# Density of states near the Fermi level and energy above the bulk across sheets that contain selenium

What follows are the calculated density of states near the Fermi level and energy above the bulk of 8 sheets that contain selenium. The method was PBE+D3(BJ), and the program was GPAW.

```
crystal              form  DOS within 0.2 eV of the Fermi level (states/eV per atom)  energy above the bulk (J/m²)
TaNbTe2Se2       2 layers                                                       0.84                           0.7
NbWSe2S2         4 layers                                                       0.53                           0.7
ZrMo3Te5Se3      2 layers                                                       0.44                           0.6
HfNbSe4          3 layers                                                       0.43                           0.6
ReW3Se2S6    single layer                                                       0.39                           0.6
TiSe2            2 layers                                                       0.28                           0.6
Hf2TiTe3Se3      2 layers                                                       0.26                           0.5
Nb2PdSe3S3   single layer                                                       0.18                           0.5
```

In most cases, the crystals with the higher density of states near the Fermi level also show the higher energy above the bulk. The density of states near the Fermi level is highest for TaNbTe2Se2 (0.84 states/eV per atom) and lowest for Nb2PdSe3S3 (0.18 states/eV per atom).